**Lattice parameter a, Poisson's ratio and maximum zone-centre phonon frequency without LO shift for a set of crystals of space group P-3m1 that contain carbon**

This table collects calculated lattice parameter a, Poisson's ratio and maximum zone-centre phonon frequency without LO shift for 7 crystals of space group P-3m1 that contain carbon. The calculations were carried out in the unnamed plane-wave code with HSE06.

```
crystal  a (Å)  Poisson's ratio  max. phonon at Γ, no LO shift (cm⁻¹)
Ti2VC3    2.99            0.197                                   734
ZrTiC2    3.19            0.208                                   720
ZrNbC2    3.23            0.197                                   710
TiAlWC    3.02            0.199                                   702
Ta2VC3    3.09            0.218                                   690
Zr2VC3    3.19            0.206                                   674
Nb2VC3    3.08            0.226                                   660
```

The 4 crystals that contain vanadium have a mean Poisson's ratio of 0.212, whereas the others have a mean of 0.201. Crystals whose Poisson's ratio is higher mostly turn out to have a lower maximum zone-centre phonon frequency without LO shift. One exception concerns ZrTiC2 and TiAlWC. The Poisson's ratio is higher for ZrTiC2 (0.208) than for TiAlWC (0.199), while the maximum zone-centre phonon frequency without LO shift of ZrTiC2, at 720 cm⁻¹, is higher than that of TiAlWC, at 702 cm⁻¹.